This table gives 14 films with (11-20) faces and their mean nearest-neighbour distance, work function and band gap. All values come from AM05 calculations run in SIESTA.

<table>
<tr><th>crystal</th><th>crystal structure</th><th>film</th><th>mean nearest-neighbour distance (Å)</th><th>work function (eV)</th><th>band gap (eV)</th></tr>
<tr><td>Na3N(11-20)</td><td>P6/mmm</td><td>8.9 Å</td><td>2.380</td><td>1.49</td><td>0.00</td></tr>
<tr><td>ZrHf(11-20)</td><td>WC type</td><td>9.5 Å</td><td>3.006</td><td>2.55</td><td>0.00</td></tr>
<tr><td>LiVO2(11-20)</td><td>R-3m</td><td>4.1 Å</td><td>1.922</td><td>2.83</td><td>0.00</td></tr>
<tr><td>SrAlGa(11-20)</td><td>–</td><td>11 Å, Al at the surface</td><td>2.831</td><td>3.22</td><td>0.00</td></tr>
<tr><td>Sr5Al3Ga5Cd2(11-20)</td><td>–</td><td>11 Å, Cd at the surface</td><td>2.833</td><td>3.28</td><td>0.00</td></tr>
<tr><td>TiRh(11-20)</td><td>R-3m</td><td>10.2 Å</td><td>2.569</td><td>3.34</td><td>0.00</td></tr>
<tr><td>Sr5Al3Ga5Sn2(11-20)</td><td>–</td><td>11 Å, Sn at the surface</td><td>2.829</td><td>3.39</td><td>0.00</td></tr>
<tr><td>Sr5Al3Ga5In2(11-20)</td><td>–</td><td>11 Å, In at the surface</td><td>2.839</td><td>3.41</td><td>0.00</td></tr>
<tr><td>Mg2PtSn(11-20)</td><td>P6_3/mmc</td><td>11.5 Å</td><td>2.695</td><td>3.82</td><td>0.00</td></tr>
<tr><td>NiRu2(11-20)</td><td>P-3m1</td><td>3.9 Å</td><td>2.425</td><td>3.95</td><td>0.00</td></tr>
<tr><td>AlCoRh(11-20)</td><td>P3m1</td><td>6.7 Å</td><td>2.429</td><td>4.08</td><td>0.00</td></tr>
<tr><td>InCu2Sb(11-20)</td><td>P-6m2</td><td>12.6 Å</td><td>2.579</td><td>4.23</td><td>0.00</td></tr>
<tr><td>Co2Cu5Pt7(11-20)</td><td>–</td><td>10 Å, Co at the surface</td><td>2.551</td><td>4.56</td><td>0.00</td></tr>
<tr><td>Ni2Cu5Pt7(11-20)</td><td>–</td><td>10 Å, Ni at the surface</td><td>2.538</td><td>4.73</td><td>0.00</td></tr>
</table>

- The mean nearest-neighbour distance of ZrHf(11-20) is 3.006 Å. This is the largest value in the table. The mean nearest-neighbour distance of LiVO2(11-20) is the smallest, at 1.922 Å.
- The work function does not follow the mean nearest-neighbour distance in any clear way here.
- TiRh(11-20) and Ni2Cu5Pt7(11-20) have nearly the same mean nearest-neighbour distance, 2.569 Å and 2.538 Å. Their work function differs clearly, at 3.34 eV and 4.73 eV.